**Data for crystals of space group R3m: calculated Fermi velocity and density of states near the Fermi level**

This table collects calculated Fermi velocity and density of states near the Fermi level for 8 crystals of space group R3m. The method throughout is vdW-DF-cx, and the program is SIESTA. The crystal structures were relaxed beforehand with rev-vdW-DF2, a different method from the one used for the values here.

```
crystal	mean Fermi velocity (×10⁵ m/s)	DOS within 0.2 eV of the Fermi level (states/eV per atom)
TiSiSnC	2.399	0.681
CoPtTeS	3.484	0.867
CrPtTeS	3.937	0.476
MnPtTeS	4.148	0.430
NiPtTeS	4.580	0.688
PdPtTeS	5.568	0.561
SiSnPbC	8.255	0.362
SnGeSiC	8.322	0.360
```

- The highest density of states near the Fermi level in the table belongs to CoPtTeS (0.867 states/eV per atom). The lowest density of states near the Fermi level belongs to SnGeSiC (0.360 states/eV per atom).
- As a rule, crystals with a higher density of states near the Fermi level have a lower Fermi velocity, though the tendency is not strict.
- Compare NiPtTeS with CrPtTeS: the density of states near the Fermi level of NiPtTeS is higher (0.688 states/eV per atom against 0.476 states/eV per atom), while its Fermi velocity is higher (4.580 ×10⁵ m/s against 3.937 ×10⁵ m/s). This runs against the tendency.